### Calculated density of states near the Fermi level and work function of films that contain germanium

Listed below are the calculated density of states near the Fermi level and work function of 6 films that contain germanium. The calculations were done with PBEsol+SOC in GPAW. All structures were taken from an earlier relaxation with PBEsol.

\begin{tabular}{lrrrr}
\hline
crystal & crystal structure & film & DOS within 0.2 eV of the Fermi level (states/eV per atom) & work function (eV) \\
\hline
Zr2Pt6Si3Ge(100) & – & 7 Å, Zr at the surface & 0.42 & 3.14 \\
MoSiGe(110) & I4mm & 11.5 Å & 0.54 & 4.27 \\
Re2SiGe(001) & P2\_1 & 9.7 Å & 0.69 & 4.70 \\
Ti2Pt6Si3Ge(100) & – & 7 Å, Ti at the surface & 0.55 & 4.55 \\
NbGe2(0001) & P6\_222 & 9.0 Å & 0.83 & 4.25 \\
Pt6Si3GeSn2(100) & – & 7 Å, Sn at the surface & 0.36 & 4.34 \\
\hline
\end{tabular}

The density of states near the Fermi level ranges from 0.36 states/eV per atom for Pt6Si3GeSn2(100) to 0.83 states/eV per atom for NbGe2(0001). No clear trend links the density of states near the Fermi level to the work function in this table. For the 3 crystals that contain platinum, the mean density of states near the Fermi level comes to 0.44 states/eV per atom. The other crystals give a mean of 0.69 states/eV per atom. The work function hardly distinguishes MoSiGe(110) (4.27 eV) from NbGe2(0001) (4.25 eV), but the density of states near the Fermi level does: 0.54 states/eV per atom against 0.83 states/eV per atom.